### Mean nearest-neighbour distance and work function, films that contain germanium

For 9 films that contain germanium, mean nearest-neighbour distance and work function as calculated with r2SCAN using the unnamed code.

| crystal | crystal structure | film | mean nearest-neighbour distance (Å) | work function (eV) |
|---|---|---|---|---|
| BaIrGe(100) | P4/nmm | 10.5 Å | 2.674 | 2.500 |
| BaCdAgGe2(100) | – | 9 Å, Cd at the surface | 2.733 | 3.549 |
| ThGe2(110) | I4_1/amd | 7.1 Å | 2.730 | 3.829 |
| LaCo2Ge2(100) | I4/mmm | 4.0 Å | 2.391 | 3.979 |
| ZrTiSi3Ge(100) | C2 | 6.6 Å | 2.535 | 4.114 |
| YRh2Ge2(100) | I4/mmm | 4.1 Å | 2.467 | 4.413 |
| TaGe2(0001) | P6_222 | 13.5 Å | 2.596 | 4.437 |
| V2CoRhGe2(100) | Pmn2_1 | 5.6 Å | 2.343 | 4.613 |
| CoNi2PtSi2Ge2(001) | – | 9 Å, Pt at the surface | 2.355 | 4.738 |

Where work function is larger, mean nearest-neighbour distance is mostly smaller. TaGe2(0001) and LaCo2Ge2(100) go against this. TaGe2(0001) has the larger work function (4.437 eV against 3.979 eV) but a larger mean nearest-neighbour distance (2.596 Å against 2.391 Å).